The table lists the outward shift of the neighbours, maximum shift of a host atom and defect formation energy of 11 point defects in crystals that contain arsenic, calculated with PBEsol in GPAW 26.7.0.

| crystal | crystal structure | defect | mean outward shift of neighbours (Å) | max. shift of a host atom (Å) | defect formation energy (eV) |
|---|---|---|---|---|---|
| Ga3InAs4 | Amm2 | In vacancy, cell of 31 atoms | -0.41 | 0.49 | 2.798 |
| AlGaInAs3 | Imm2 | As vacancy (next to 2 Al and 2 In), cell of 29 atoms | -0.28 | 0.57 | 2.889 |
| Al5Ga2As7 | C2 | As vacancy (site 2 of 4), cell of 27 atoms | -0.27 | 0.69 | 3.654 |
| GaAs | zinc blende | Ga vacancy, cell of 53 atoms | -0.26 | 0.26 | 2.405 |
| AlInAsP | P3m1 | Al-on-In antisite, cell of 36 atoms | -0.13 | 0.14 | -0.713 |
| NaMnAs | P4/nmm | Na-on-As antisite, cell of 24 atoms | -0.07 | 0.35 | 4.068 |
| Ba2AuPtAs2 | P-6m2 | Au vacancy, cell of 23 atoms | -0.03 | 0.05 | 1.256 |
| ScAlAsP | Pmn2_1 | As-on-Al antisite, cell of 32 atoms | 0.05 | 0.17 | 1.292 |
| CdAs2O6 | P-31m | As vacancy, cell of 26 atoms | 0.08 | 0.10 | 11.935 |
| Al2SbAs | P-4m2 | Al-on-As antisite, cell of 32 atoms | 0.08 | 0.23 | 2.996 |
| ScAl2As3 | P-6m2 | As vacancy (next to 6 Al), cell of 23 atoms | 0.11 | 0.11 | 1.843 |

As a tendency, the outward shift of the neighbours and the maximum shift of a host atom move in opposite directions. The Al-on-As antisite in Al2SbAs and the Au vacancy in Ba2AuPtAs2 are one exception to this tendency: the Al-on-As antisite in Al2SbAs has the larger outward shift of the neighbours (0.08 Å against -0.03 Å), yet its maximum shift of a host atom is larger (0.23 Å against 0.05 Å). Another exception concerns the As vacancy in Al5Ga2As7 and the In vacancy in Ga3InAs4. The outward shift of the neighbours of the As vacancy in Al5Ga2As7 is larger (-0.27 Å against -0.41 Å), but its maximum shift of a host atom is larger (0.69 Å against 0.49 Å for the In vacancy in Ga3InAs4). Averaged over the 4 crystals that contain gallium, the outward shift of the neighbours is -0.30 Å. The remaining crystals average 0.01 Å. Among these crystals, the outward shift of the neighbours is largest for the As vacancy in ScAl2As3 (0.11 Å) and smallest for the In vacancy in Ga3InAs4 (-0.41 Å). Every defect carries no charge. The reference for exchanged atoms is the pure elements.